Each of the 12 films that contain silicon in the table has been treated with PBE in CP2K 2026.2, and the electron affinity, band gap and ionisation energy given there are the results of these calculations. Relaxation of the crystal structures had been carried out with PBEsol before the present calculations.

```
crystal,crystal structure,film,electron affinity (eV),band gap (eV),ionisation energy (eV)
SnSiO4(100),Pmn2_1,7.4 Å,6.04,0.42,6.460
SiO2(010),Pna2_1,7.0 Å,4.37,3.62,7.994
Si2Ge2H(010),–,"13 Å, H-capped, H at the surface",3.88,0.53,4.414
Si3Sn(010),Fmm2,"9.6 Å, H-capped",3.72,0.82,4.542
SiGe(100),Iba2,"6.8 Å, H-capped",3.71,0.57,4.275
SiSn(100),Pmma,"4.2 Å, H-capped",3.69,0.30,3.992
Si2Ge3Sn(010),Imm2,"18.2 Å, H-capped",3.66,0.55,4.216
ZnSiN2(100),Pna2_1,10.5 Å,3.46,2.17,5.630
ZrSiC2(11-20),P6_3mc,8.4 Å,3.02,0.27,3.284
MgSiN2(11-20),P3m1,9.3 Å,2.98,1.77,4.755
Al2SiO5(001),Cmcm,4.5 Å,2.34,2.80,5.137
Y2Si2O7(110),C2/m,10.7 Å,1.98,4.32,6.308
```

- Of the crystals listed, Y2Si2O7(110) has the largest band gap, at 4.32 eV, and ZrSiC2(11-20) the smallest, at 0.27 eV.
- The table shows a general tendency for the band gap to rise with the ionisation energy, even if individual crystals depart from it.
- The tendency is not without exceptions. Thus SnSiO4(100) has a higher ionisation energy than Si3Sn(010) (6.460 eV against 4.542 eV), yet its band gap is smaller: 0.42 eV compared with 0.82 eV.
- The 4 crystals that contain oxygen have a mean band gap of 2.79 eV, compared with 0.87 eV for the rest.